This entry collects calculated values of the volume per atom and elastic constant C13 for 14 crystals of two elements. All calculations were carried out in CP2K at the PBE level.

```json
[
  {"crystal": "ZnSe", "structure": "wurtzite", "volume per atom (Å³)": 23.8, "C13 (GPa)": 31.4},
  {"crystal": "CaC2", "structure": "I4/mmm", "volume per atom (Å³)": 16.1, "C13 (GPa)": 22.2},
  {"crystal": "TaSi2", "structure": "P6_222", "volume per atom (Å³)": 14.7, "C13 (GPa)": 86.8},
  {"crystal": "WO2", "structure": "rutile", "volume per atom (Å³)": 11.1, "C13 (GPa)": 152.9},
  {"crystal": "CrSi2", "structure": "P6_222", "volume per atom (Å³)": 11.8, "C13 (GPa)": 105.0},
  {"crystal": "PtRu5", "structure": "P-6m2", "volume per atom (Å³)": 14.1, "C13 (GPa)": 177.3},
  {"crystal": "TaN", "structure": "WC type", "volume per atom (Å³)": 10.8, "C13 (GPa)": 135.9},
  {"crystal": "WN2", "structure": "P-6m2", "volume per atom (Å³)": 9.6, "C13 (GPa)": 185.6},
  {"crystal": "WC", "structure": "WC type", "volume per atom (Å³)": 10.4, "C13 (GPa)": 168.1},
  {"crystal": "ZnCl2", "structure": "I-42d", "volume per atom (Å³)": 28.6, "C13 (GPa)": 7.3},
  {"crystal": "Ge3C", "structure": "P-4m2", "volume per atom (Å³)": 17.8, "C13 (GPa)": 52.5},
  {"crystal": "AlSb", "structure": "wurtzite", "volume per atom (Å³)": 30.4, "C13 (GPa)": 22.6},
  {"crystal": "SnO2", "structure": "P4_2/mnm", "volume per atom (Å³)": 12.8, "C13 (GPa)": 110.2},
  {"crystal": "TaN", "structure": "NiAs type", "volume per atom (Å³)": 10.8, "C13 (GPa)": 161.0}
]
```

In general, a higher elastic constant C13 goes together with a smaller volume per atom in this set, although the relation is not strict. PtRu5 and TaN (WC type) illustrate that the relation is not strict: PtRu5 has the higher elastic constant C13 of the two (177.3 GPa against 135.9 GPa), yet the larger volume per atom (14.1 Å³ against 10.8 Å³). The 3 crystals that contain tungsten have a mean elastic constant C13 of 168.9 GPa, against 82.9 GPa for the remaining entries. The elastic constant C13 ranges from 7.3 GPa for ZnCl2 to 185.6 GPa for WN2.